**Calculated mean nearest-neighbour distances of crystals of space group P-43m**

We computed the mean nearest-neighbour distances of 17 crystals of space group P-43m at the LDA level in GPAW 26.7.0, and the table gathers the values. Unlike the calculated values, the mean atomic mass comes from the formula rather than from the calculations.

<table>
<tr><th>crystal</th><th>mean atomic mass (u)</th><th>mean nearest-neighbour distance (Å)</th></tr>
<tr><td>LuY3Pt4Sb4</td><td>142</td><td>2.78</td></tr>
<tr><td>Lu3YNi4Sb4</td><td>111</td><td>2.65</td></tr>
<tr><td>Ge3Sn5</td><td>101</td><td>2.65</td></tr>
<tr><td>Ga3InSb4</td><td>101</td><td>2.65</td></tr>
<tr><td>LuY3Ni4Sb4</td><td>97</td><td>2.67</td></tr>
<tr><td>Na2Zn3Te4</td><td>84</td><td>2.72</td></tr>
<tr><td>Mg4NiAg3Sb4</td><td>81</td><td>2.64</td></tr>
<tr><td>Ga4SbAs3</td><td>78</td><td>2.47</td></tr>
<tr><td>Ga3InAs4</td><td>78</td><td>2.47</td></tr>
<tr><td>Mg4Te3Se</td><td>70</td><td>2.64</td></tr>
<tr><td>TaSi3Ge4</td><td>69</td><td>2.42</td></tr>
<tr><td>Ca4SiBr4</td><td>56</td><td>2.87</td></tr>
<tr><td>NbCu3O4</td><td>43</td><td>1.96</td></tr>
<tr><td>Si3P4</td><td>30</td><td>2.27</td></tr>
<tr><td>Si7C</td><td>26</td><td>2.11</td></tr>
<tr><td>SnC7</td><td>25</td><td>1.69</td></tr>
<tr><td>AlB3N4</td><td>14</td><td>1.63</td></tr>
</table>

At the top end of the mean nearest-neighbour distance values sits Ca4SiBr4 with 2.87 Å. At the bottom end is AlB3N4 with 1.63 Å. On the whole, the mean nearest-neighbour distance rises with the mean atomic mass. Compare Lu3YNi4Sb4 and Ca4SiBr4. Lu3YNi4Sb4 has the higher mean atomic mass, 111 u against 56 u, yet the mean nearest-neighbour distance of Lu3YNi4Sb4, at 2.65 Å, is smaller than the 2.87 Å of Ca4SiBr4. Another case runs against the tendency as well. Although the mean atomic mass of Ge3Sn5 (101 u) is higher than that of Na2Zn3Te4 (84 u), the mean nearest-neighbour distance of Ge3Sn5 is smaller than that of Na2Zn3Te4, with 2.65 Å against 2.72 Å.